Calculated Fermi velocity and net spin moment per atom of crystals of three elements

The table below lists the Fermi velocity and net spin moment per atom of 13 crystals of three elements, which we calculate with PBE in ABINIT.

```json
[
  {"crystal": "MnPtSb", "structure": "half-Heusler", "mean Fermi velocity (×10⁵ m/s)": 6.92, "net moment per atom (μB)": 1.357},
  {"crystal": "MnPtAs", "structure": "half-Heusler", "mean Fermi velocity (×10⁵ m/s)": 6.24, "net moment per atom (μB)": 1.348},
  {"crystal": "LiMnS2", "structure": "R-3m", "mean Fermi velocity (×10⁵ m/s)": 3.41, "net moment per atom (μB)": 0.999},
  {"crystal": "CrWSb2", "structure": "P-3m1", "mean Fermi velocity (×10⁵ m/s)": 2.47, "net moment per atom (μB)": 0.954},
  {"crystal": "CoBC", "structure": "P-6m2", "mean Fermi velocity (×10⁵ m/s)": 1.86, "net moment per atom (μB)": 0.550},
  {"crystal": "MnCoB2", "structure": "Amm2", "mean Fermi velocity (×10⁵ m/s)": 2.22, "net moment per atom (μB)": 0.477},
  {"crystal": "CoNiRu2", "structure": "P-6m2", "mean Fermi velocity (×10⁵ m/s)": 3.36, "net moment per atom (μB)": 0.215},
  {"crystal": "FeCoB2", "structure": "Amm2", "mean Fermi velocity (×10⁵ m/s)": 2.05, "net moment per atom (μB)": 0.212},
  {"crystal": "TaCrN2", "structure": "Imm2", "mean Fermi velocity (×10⁵ m/s)": 2.16, "net moment per atom (μB)": 0.207},
  {"crystal": "HfVC", "structure": "P3m1", "mean Fermi velocity (×10⁵ m/s)": 2.19, "net moment per atom (μB)": 0.205},
  {"crystal": "TiInAs2", "structure": "P3m1", "mean Fermi velocity (×10⁵ m/s)": 1.83, "net moment per atom (μB)": 0.201},
  {"crystal": "AlNi2Ag", "structure": "P3m1", "mean Fermi velocity (×10⁵ m/s)": 2.57, "net moment per atom (μB)": 0.089},
  {"crystal": "GaCuO2", "structure": "P3m1", "mean Fermi velocity (×10⁵ m/s)": 1.43, "net moment per atom (μB)": 0.047}
]
```

Most crystals that have a higher Fermi velocity also show a larger net spin moment per atom. The tendency does not hold for AlNi2Ag and CoBC. With 2.57 ×10⁵ m/s against 1.86 ×10⁵ m/s, AlNi2Ag has the higher Fermi velocity, yet its net spin moment per atom (0.089 μB) is smaller than that of CoBC (0.550 μB). The 4 crystals that contain manganese have a mean Fermi velocity of 4.70 ×10⁵ m/s, the others one of 2.21 ×10⁵ m/s. The table places MnPtSb at one end of the Fermi velocity range, with 6.92 ×10⁵ m/s, and GaCuO2 at the other, with 1.43 ×10⁵ m/s.